**Change in volume per atom and distance to the site's neighbours of point defects in crystals that contain tin: calculated values**

The table lists 16 point defects in crystals that contain tin together with their change in volume per atom and distance to the site's neighbours. All values were calculated with LDA in the unnamed plane-wave code.

| crystal | crystal structure | defect | change in volume (%) | mean distance to neighbours (Å) |
|---|---|---|---|---|
| SnPb2Se3 | P-1 | Bi-doped, cell of 24 atoms | 1.148 | 2.9539 |
| TiTl4SnF12 | P-3m1 | Pb-doped, cell of 36 atoms | 0.540 | 2.8897 |
| Cu3Ag3Sn2 | Pmm2 | 16.7% Cd, −0.75% biaxial strain in the (100) plane | 0.875 | 2.8662 |
| BaSrTiSnO6 | F-43m | Na-doped, cell of 40 atoms | -1.039 | 2.8079 |
| GeSnSeS3 | C2/m | Cl-doped, cell of 24 atoms | 0.416 | 2.7333 |
| MgSnTeS | R3m | As-doped, cell of 52 atoms | 0.015 | 2.7251 |
| SiGe2Sn | P3m1 | 12.5% As, +2% biaxial strain in the (0001) plane | -0.538 | 2.6034 |
| GeSn | zinc blende | 25% In | -0.396 | 2.5981 |
| Si3Ge4Sn | P3m1 | As-doped, cell of 32 atoms | 0.167 | 2.5604 |
| Si3Sn | P-4m2 | 25% In | -0.196 | 2.5256 |
| Si4GeSn3 | P-43m | As-doped, cell of 32 atoms | 0.476 | 2.4721 |
| Cu2SnS3 | Cc | 16.7% P | -0.358 | 2.3376 |
| Si5Sn | P-3m1 | 10% P | -0.953 | 2.3190 |
| Sr2HfSnO6 | C2/m | 16.7% F | 8.467 | 2.2785 |
| Si7SnC8 | F-43m | 12.5% As | 9.131 | 2.2425 |
| Si2Ge3Sn | P3m1 | 25% B | -6.482 | 2.2222 |

For Si7SnC8 with 12.5% As the change in volume per atom is 9.131 %, the largest value in the table. For Si2Ge3Sn with 25% B it is -6.482 %, the smallest value. Now we compare the change in volume per atom with the distance to the site's neighbours. In this table, no clear relation between them can be seen.